**Table of band gaps for crystals that contain oxygen**

VASP calculations at the DD-r2SCANH level provide the band gaps listed here for 14 crystals that contain oxygen. Structures used here come from an earlier relaxation with PBEsol. Unlike the other columns, the mean atomic mass comes directly from the formula.

| crystal | band gap (eV) | mean atomic mass (u) |
|---|---|---|
| NaTaO2 (P6_3/mmc) | 2.6 | 59 |
| LiTaO2 (P6_3/mmc) | 2.9 | 55 |
| TaAgO3 (cubic perovskite) | 3.6 | 67 |
| BaSnO3 (R-3c) | 3.7 | 61 |
| KTaO3 (cubic perovskite) | 4.0 | 54 |
| BaMg2O3 (Immm) | 5.9 | 39 |
| SrMg2O3 (Immm) | 6.4 | 31 |
| Mg2GeO4 (spinel) | 6.8 | 26 |
| Al2O3 (Cmcm) | 8.0 | 20 |
| Al2O3 (I4/mmm) | 8.3 | 20 |
| Na2GaH4ClO4 (P4/nmm) | 8.5 | 18 |
| Li3NbO4 (I-42m) | 8.7 | 22 |
| Na2AlH4ClO4 (P4/nmm) | 9.1 | 15 |
| Al2O3 (R-3c) | 9.8 | 20 |

As a rule, a higher mean atomic mass goes with a smaller band gap in this table, though not in every case. TaAgO3 and NaTaO2 go against this tendency. The mean atomic mass of TaAgO3 is higher (67 u against 59 u), but its band gap is larger (3.6 eV against 2.6 eV). A further exception is BaSnO3: its mean atomic mass of 61 u is higher than the 55 u of LiTaO2, yet its band gap, 3.7 eV, is larger than that of LiTaO2 (2.9 eV). A mean band gap of 3.3 eV is found for the 4 crystals that contain tantalum, against 7.5 eV for the others.